The density of states near the Fermi level and Fermi velocity shown below were computed for 18 crystals that contain boron using r2SCAN+rVV10 in VASP. The mean atomic mass listed in the table follows from the formula alone and was not computed.

| crystal | structure | mean atomic mass (u) | DOS within 0.2 eV of the Fermi level (states/eV per atom) | mean Fermi velocity (×10⁵ m/s) |
|---|---|---|---|---|
| MoB | Cmcm | 53.38 | 0.42 | 6.14 |
| NbVBC | R3m | 41.67 | 0.46 | 3.92 |
| PtB | P6_3/mmc | 102.95 | 0.37 | 6.26 |
| GaBAsN | P3m1 | 42.37 | 0.21 | 10.41 |
| BAs | NiAs type | 42.87 | 0.30 | 11.86 |
| VB | Cmcm | 30.88 | 0.28 | 4.13 |
| BSbAsP | R3m | 59.62 | 0.22 | 13.54 |
| BP | WC type | 20.89 | 0.27 | 16.27 |
| Y2B | R-3m | 62.87 | 1.76 | 1.59 |
| BSbN2 | Cmm2 | 40.15 | 0.32 | 4.46 |
| ScBN2 | P-6m2 | 20.95 | 0.43 | 1.81 |
| ReB | Cmcm | 98.51 | 0.45 | 6.18 |
| TaB2 | P6/mmm | 67.52 | 0.32 | 9.14 |
| B2PN | P-3m1 | 16.65 | 0.27 | 10.27 |
| MgB | P6_3/mmc | 17.56 | 0.22 | 11.21 |
| CrB | Cmcm | 31.40 | 0.61 | 3.58 |
| WB | Cmcm | 97.33 | 0.37 | 7.07 |
| InBN2 | P3m1 | 38.41 | 0.55 | 3.15 |

- The highest Fermi velocity in the table belongs to BP (16.27 ×10⁵ m/s), and the lowest to Y2B (1.59 ×10⁵ m/s).
- Crystals with a higher density of states near the Fermi level tend to have a lower Fermi velocity.
- Among the departures from this tendency is WB. Its density of states near the Fermi level of 0.37 states/eV per atom exceeds the 0.28 states/eV per atom of VB, whereas its Fermi velocity (7.07 ×10⁵ m/s) is higher than the 4.13 ×10⁵ m/s found for VB.
- The mean Fermi velocity is 13.36 ×10⁵ m/s among the 3 crystals that contain phosphorus and 6.06 ×10⁵ m/s among the remaining ones.
- In the sequence CrB 3.58 ×10⁵ m/s, MoB 6.14 ×10⁵ m/s, WB 7.07 ×10⁵ m/s, where only one element changes down a group, each step brings an increase in Fermi velocity.